**Elastic constant C12, band gap and birefringence of crystals of space group I-42m**

For 10 crystals of space group I-42m, we calculated the elastic constant C12, band gap and birefringence. The calculations used PBEsol and were carried out in the unnamed code. No calculation was needed for the mean atomic mass. The chemical formula fixes it. Measured band gaps are usually larger than those that PBEsol predicts. Not all of these crystals are known to be makeable. Calculations of this kind cannot settle that, and some exist only on paper.

| crystal | mean atomic mass (u) | C12 (GPa) | band gap (eV) | birefringence, extraordinary less ordinary index |
|---|---|---|---|---|
| Cs3NbO8 | 52 | 22 | 2.9 | 0.00 |
| LiMg2InS4 | 37 | 40 | 2.7 | 0.03 |
| Mg2AlAgS4 | 39 | 58 | 2.3 | −0.07 |
| Zn2GaAgS4 | 55 | 65 | 1.5 | −0.02 |
| Mg2InAgS4 | 50 | 55 | 1.6 | −0.05 |
| MgCu2SiS4 | 38 | 77 | 1.6 | 0.09 |
| Mg2GaAgS4 | 44 | 58 | 2.0 | −0.08 |
| Zn2AlAgS4 | 49 | 65 | 1.8 | −0.02 |
| KMg2GaS4 | 36 | 46 | 2.6 | −0.05 |
| Mg2AlAgSe4 | 62 | 48 | 1.7 | −0.06 |

The elastic constant C12 is highest for MgCu2SiS4 (77 GPa) and lowest for Cs3NbO8 (22 GPa). The elastic constant C12 and the band gap mostly pull in opposite directions. A higher elastic constant C12 usually comes with a smaller band gap. Mg2AlAgS4 and Mg2AlAgSe4 break the pattern. The elastic constant C12 of Mg2AlAgS4, 58 GPa, is higher than the 48 GPa of Mg2AlAgSe4. Even so, its band gap is larger: 2.3 eV against 1.7 eV.